Table of density of states near the Fermi level and Fermi velocity for crystals of three elements

The following 8 crystals of three elements are shown with density of states near the Fermi level and Fermi velocity. The calculations used BLYP and were run in SIESTA. Before these calculations, all crystal structures had been relaxed with PBEsol. The mean atomic mass needs no calculation. The formula alone fixes it.

\begin{tabular}{lrrrr}
\hline
crystal & structure & DOS within 0.2 eV of the Fermi level (states/eV per atom) & mean atomic mass (u) & mean Fermi velocity (×10⁵ m/s) \\
\hline
InAgSn & Imm2 & 0.407 & 113.8 & 10.6 \\
InAgBi & Imm2 & 0.409 & 143.9 & 10.0 \\
LiMgBi & half-Heusler & 0.247 & 80.1 & 6.4 \\
ZrNb2Re & P2/m & 0.956 & 115.8 & 4.5 \\
AlRu2Mo & P4/mmm & 0.665 & 81.3 & 3.8 \\
Sc2ZnAl & Heusler & 0.622 & 45.6 & 3.3 \\
Co2AsI & P-6m2 & 0.819 & 79.9 & 2.9 \\
ZrMoN2 & P-6m2 & 0.538 & 53.8 & 2.6 \\
\hline
\end{tabular}

Most pairs of crystals follow one pattern. The one with the higher Fermi velocity also has the higher mean atomic mass. One exception is InAgSn against InAgBi. InAgSn has the higher Fermi velocity (10.6 ×10⁵ m/s against 10.0 ×10⁵ m/s), but its mean atomic mass is lower: 113.8 u against 143.9 u. At 10.6 ×10⁵ m/s, the Fermi velocity of InAgSn is the highest here. The Fermi velocity of ZrMoN2, 2.6 ×10⁵ m/s, is the lowest.